### Values of ionisation energy and band gap for films with (0001) faces

The table lists the ionisation energy and band gap of 17 films with (0001) faces, calculated with PBE in Quantum ESPRESSO.

```
crystal	crystal structure	film	ionisation energy (eV)	band gap (eV)
Rh2S3(0001)	R-3c	10.6 Å	5.206	0.372
SiSn(0001)	P-6m2	7.0 Å, H-capped	4.563	0.412
Na3Sb(0001)	P6_3/mmc	9.5 Å	2.872	0.572
Ge(0001)	P6_3/mmc	6.7 Å, H-capped	4.639	0.595
Si(0001)	P6_3/mmc	12.7 Å, H-capped	4.570	0.751
Li3Bi(0001)	P6_3/mmc	4.3 Å	3.006	0.902
CaMg2Sb2(0001)	P-3m1	22.7 Å	3.907	1.083
GaIn3O6(0001)	–	10 Å, Ga at the surface	6.977	1.629
SnO2(0001)	P3_221	8.5 Å	7.508	1.732
Mg2TiSnO6(0001)	–	9 Å, Sn at the surface	5.706	2.062
Al5Ga2N7(0001)	–	15 Å, Ga at the surface	4.734	2.215
MgSnO3(0001)	–	10 Å, Mg at the surface	6.091	2.872
AlN(0001)	P6_3/mmc	10.4 Å	5.335	3.249
LaCl3(0001)	P6_3/m	6.6 Å	6.940	3.355
Mg2TiGeO6(0001)	–	9 Å, Ge at the surface	7.204	3.447
SiO2(0001)	P3_121	7.3 Å	8.429	3.512
Al2O3(0001)	R-3c	8.8 Å	6.575	4.680
```

The ionisation energy ranges from 2.872 eV for Na3Sb(0001) to 8.429 eV for SiO2(0001). A higher ionisation energy mostly goes with a larger band gap. The tendency does not hold for Rh2S3(0001) and Li3Bi(0001): the ionisation energy of Rh2S3(0001) is higher (5.206 eV against 3.006 eV), but its band gap, 0.372 eV, is smaller than that of Li3Bi(0001), 0.902 eV.